## Table of lattice parameter c, density and mean nearest-neighbour distance for crystals of space group P2_1/c that contain selenium

Here the calculated lattice parameter c, density and mean nearest-neighbour distance are shown for 6 crystals of space group P2_1/c that contain selenium. The values come from LDA calculations carried out in VASP. Unlike the other columns, the mean atomic mass needs no calculation, since it is fixed by the formula alone.

| crystal | c (Å) | mean atomic mass (u) | density (g/cm³) | mean nearest-neighbour distance (Å) |
|---|---|---|---|---|
| TaSeN | 5.611 | 91.3 | 10.744 | 2.218 |
| OsSbSe | 6.402 | 130.3 | 11.025 | 2.498 |
| HfSe2 | 6.462 | 112.1 | 8.569 | 2.623 |
| ZrSe2 | 6.497 | 83.1 | 6.218 | 2.637 |
| GeSnSe4 | 6.961 | 84.5 | 5.637 | 2.561 |
| SiSe2O6 | 8.482 | 31.3 | 4.199 | 1.732 |

Of the crystals in the table, SiSe2O6 has the largest lattice parameter c, at 8.482 Å, and TaSeN has the smallest, at 5.611 Å. The density mostly runs against the lattice parameter c, so that a larger lattice parameter c tends to come with a lower density. TaSeN and OsSbSe are one counterexample. The lattice parameter c of OsSbSe (6.402 Å) is larger than that of TaSeN (5.611 Å), but the density of OsSbSe (11.025 g/cm³) is higher than that of TaSeN (10.744 g/cm³). Although OsSbSe and ZrSe2 are close in lattice parameter c (6.402 Å and 6.497 Å), their density is clearly not the same, at 11.025 g/cm³ for OsSbSe and 6.218 g/cm³ for ZrSe2.